Table of maximum atomic spin moment and band gap on the k-point mesh for crystals of space group Cmce

Listed here are 14 crystals of space group Cmce with their maximum atomic spin moment and band gap on the k-point mesh. The values come from calculations with PBE+U, run in VASP. A gap below 0.1 eV counts as zero.

\begin{tabular}{lrr}
\hline
crystal & max. spin moment of an atom (μB) & gap on the k-point mesh (eV) \\
\hline
Mn2WO6 & 4.16 & 0.00 \\
Cs2CrO3 & 1.92 & 1.92 \\
Mg2V2CoO8 & 2.70 & 2.52 \\
RbBaVO3 & 1.81 & 1.65 \\
RbBaMnO3 & 3.82 & 0.24 \\
Y2MnO4 & 4.54 & 1.66 \\
Sr2VSn2O6 & 0.97 & 0.19 \\
Ca4Ni2O7 & 1.22 & 0.53 \\
Rb2CrO3 & 1.92 & 1.99 \\
Mn2Cd4O7 & 3.79 & 0.84 \\
MnBBiO4 & 4.59 & 2.57 \\
Mn2Cr2CuO8 & 4.17 & 0.00 \\
KSrCoO3 & 2.87 & 1.75 \\
La2FeO4 & 3.67 & 2.51 \\
\hline
\end{tabular}

Sorting the table by band gap on the k-point mesh does not bring the maximum atomic spin moments into any clear order. RbBaVO3 and Y2MnO4 have nearly the same band gap on the k-point mesh, 1.65 eV and 1.66 eV, but clearly different maximum atomic spin moments, 1.81 μB and 4.54 μB. The 6 crystals that contain manganese have a mean maximum atomic spin moment of 4.18 μB. The others average 2.13 μB. Of the crystals listed, MnBBiO4 has the largest maximum atomic spin moment, 4.59 μB, and Sr2VSn2O6 the smallest, 0.97 μB.